**Band gaps of crystals that contain calcium**

The table lists the band gaps of 14 crystals that contain calcium, calculated with r2SCAN in GPAW 26.7.0. The structures had been relaxed beforehand with PBE. The mean atomic mass column is taken from the formulas rather than computed.

| crystal | mean atomic mass (u) | band gap (eV) |
|---|---|---|
| CaAu5 (F-43m) | 171 | 0.00 |
| CaFeCoSb2 (I-4m2) | 80 | 0.00 |
| CaAlAgAs2 (Pmmm) | 65 | 0.00 |
| CaPd2Si2 (I4/mmm) | 62 | 0.00 |
| CaZrS3 (R32) | 45 | 1.83 |
| SrCaCo2O4 (I4/mmm) | 39 | 0.00 |
| Ca2ZrSnO6 (P4/mmm) | 39 | 3.24 |
| CaZn3O4 (Amm2) | 38 | 1.63 |
| CaSc2SnO6 (R3) | 34 | 4.03 |
| CaSnF6 (R-3) | 34 | 6.29 |
| CaAlSi (P-6m2) | 32 | 0.00 |
| CaSc2TiO6 (R3) | 27 | 3.86 |
| Ca2TiSiO6 (Fm-3m) | 25 | 2.83 |
| CaMgF4 (P4/mmm) | 23 | 6.94 |

Mean band gap: 4.52 eV for the 3 crystals that contain tin, 1.55 eV for the others. On the whole, entries whose mean atomic mass is higher show a smaller band gap. Compare CaZrS3 and CaAlSi: CaZrS3 has the higher mean atomic mass, 45 u against 32 u, yet its band gap of 1.83 eV is larger than the 0.00 eV found for CaAlSi.

As with all such calculations, it remains open whether all of these crystals can be made. Several exist only on paper.